Crystals of four elements, calculated minimum direct gaps

For 13 crystals of four elements, SIESTA 5.4.2 calculations at the vdW-DF-cx level give the minimum direct gaps shown below. Structures were relaxed beforehand with PBE. Mean atomic mass comes from the formula, not from the calculations.

\begin{tabular}{lrrr}
\hline
crystal & structure & mean atomic mass (u) & minimum direct gap (eV) \\
\hline
RbKLa2Te4 & C2/m & 114 & 1.75 \\
BaAl4PbTe8 & P422 & 105 & 1.80 \\
BaHf2PbO6 & P4/mmm & 80 & 3.38 \\
ZrHfPb2O6 & R3m & 78 & 3.01 \\
AlGa2SbAs2 & I-4m2 & 73 & 0.19 \\
GaPb2SbO6 & P4/mmm & 70 & 0.36 \\
HfCd2SnO6 & I4/m & 62 & 1.08 \\
ZnGaTlO4 & R3m & 58 & 0.36 \\
ZnIn4CdO8 & F-43m & 55 & 1.00 \\
V4Co4Si3Sn & P-43m & 54 & 0.87 \\
ZnBe3Te2S2 & R3m & 51 & 1.94 \\
Ga3InCu4O8 & P-3m1 & 44 & 0.96 \\
CaIn2Si2O8 & P-3c1 & 35 & 2.68 \\
\hline
\end{tabular}

Mean atomic mass and minimum direct gap are not clearly related in these data. The 4 entries that contain gallium average 0.47 eV in minimum direct gap, against 1.95 eV for all other entries.